The table below lists the elastic constant C13 and elastic constant C12 of 14 crystals of space group P-4m2. All values were calculated with r2SCAN in VASP.

```
crystal      C13 (GPa)  C12 (GPa)
In2BiSb          31.36       19.9
SiSn3            35.96       20.8
Al2GaInSb4       39.12       20.9
SiGe2Pb          39.58       22.8
In2BiAs          35.38       23.4
In3AgSb2Te2      35.78       24.0
In2BiP           37.53       24.5
AlBAs2           61.58       26.6
GaAlAs2          53.67       26.7
Si7Sn            56.49       29.4
MgHgSe2          44.13       30.8
HgCdSe2          45.59       32.2
La2O3            55.22       76.4
TlCuO2           93.12      121.4
```

There is a general tendency for the elastic constant C12 to be higher where the elastic constant C13 is higher. The trend does not hold for AlBAs2 and HgCdSe2. Although the elastic constant C13 of AlBAs2 is higher (61.58 GPa compared with 45.59 GPa), its elastic constant C12 of 26.6 GPa is lower than the 32.2 GPa of HgCdSe2. The elastic constant C13 ranges from 31.36 GPa for In2BiSb to 93.12 GPa for TlCuO2. Averaged over the 5 crystals that contain indium, the elastic constant C13 comes to 35.83 GPa, compared with 53.93 GPa for the others. The series In2BiP 37.53 GPa, In2BiAs 35.38 GPa, In2BiSb 31.36 GPa is instructive. Only one element changes, moving down a group of the periodic table, and the elastic constant C13 falls at every step.